### Minimum direct gaps of crystals of two elements

The table below gives the minimum direct gaps of 10 crystals of two elements, calculated with vdW-DF-cx in Quantum ESPRESSO. Note on method: the structures were relaxed with r2SCAN+rVV10 ahead of, and independently of, the calculations reported here. Of the quantities tabulated, only the mean atomic mass is obtained from the formula rather than calculated.

| crystal | structure | mean atomic mass (u) | minimum direct gap (eV) |
|---|---|---|---|
| BN | zinc blende | 12.4 | 8.84 |
| BN | wurtzite | 12.4 | 8.27 |
| BN | P6_3/mmc | 12.4 | 4.60 |
| BN | Fmm2 | 12.4 | 4.51 |
| BN | P-6m2 | 12.4 | 4.43 |
| WS2 | P6_3/mmc | 82.7 | 1.77 |
| WSe2 | P6_3/mmc | 113.9 | 1.49 |
| MoTe2 | P6_3/mmc | 117.0 | 0.99 |
| WTe2 | P6_3/mmc | 146.3 | 0.97 |
| SnS | Cmcm | 75.4 | 0.62 |

The minimum direct gap ranges from 0.62 eV for SnS up to 8.84 eV for BN (zinc blende). The minimum direct gap and the mean atomic mass broadly move in opposite directions: entries whose minimum direct gap is larger mostly have a mean atomic mass that is lower. An exception is WSe2 compared with SnS: although the minimum direct gap of WSe2 is larger (1.49 eV against 0.62 eV), its mean atomic mass is higher (113.9 u against 75.4 u).